**Computed electron affinity, ionisation energy and band gap for films that contain arsenic**

I calculated the electron affinity, ionisation energy and band gap of 7 films that contain arsenic with PBE+D3, running SIESTA 5.4.2, and set out the values in the table below. Before these calculations, I relaxed the structures with a different method, PBE.

```
crystal             crystal structure    film  electron affinity (eV)  ionisation energy (eV)  band gap (eV)
Al2In3SbAs4(11-20)                R3m   6.5 Å                   4.465                    4.90            0.4
Na2LiGaAs2(110)                  Cmce   4.6 Å                   2.712                    3.58            0.9
Al2AsP(11-20)                     R3m   6.0 Å                   4.982                    5.30            0.3
AlGa3Sb2As2(11-20)               P3m1   4.2 Å                   3.523                    5.16            1.6
AlInAs2(11-20)                    R3m   8.4 Å                   3.792                    5.11            1.3
Ga5As3P2(11-20)                   R3m   6.0 Å                   4.632                    5.06            0.4
Mg2As2O7(110)                    C2/m  10.4 Å                   4.111                    7.30            3.2
```

No crystal in the table exceeds Mg2As2O7(110) in band gap (3.2 eV), and none falls below Al2AsP(11-20) (0.3 eV). By and large, electron affinity and band gap run against each other in this table. Consider Mg2As2O7(110) and Na2LiGaAs2(110). The electron affinity is 4.111 eV for Mg2As2O7(110) and 2.712 eV for Na2LiGaAs2(110), so Mg2As2O7(110) has the larger electron affinity. Its band gap, however, is larger: 3.2 eV, as against 0.9 eV.